For 7 crystals that contain sulfur, the table gives the effective hole mass, birefringence, Debye temperature and shear modulus as calculated with PBEsol in the unnamed plane-wave code.

```
crystal            hole mass (mₑ)  birefringence, extraordinary less ordinary index  elastic Debye temperature (K)  shear modulus (GPa)
KInS2 (I4/mcm)               0.98                                             0.323                            232                   15
Al2TeS2 (I4_1md)             1.71                                            -0.060                            279                   20
LiAl2AgS4 (I-4)              1.59                                            -0.028                            329                   22
TaCu3S4 (P-43m)              0.76                                             0.000                            283                   28
Sr4TeS3 (Pm-3m)              0.41                                             0.000                            290                   30
Ca6SeS5 (P-62m)              0.46                                             0.018                            419                   38
Be2InCuS4 (I-42m)            0.48                                             0.054                            416                   41
```

Of all entries, Ca6SeS5 has the highest Debye temperature (419 K) and KInS2 the lowest Debye temperature (232 K). A higher shear modulus tends to go with a higher Debye temperature. One exception is TaCu3S4 compared with LiAl2AgS4: a higher shear modulus (28 GPa against 22 GPa), but a lower Debye temperature (283 K against 329 K).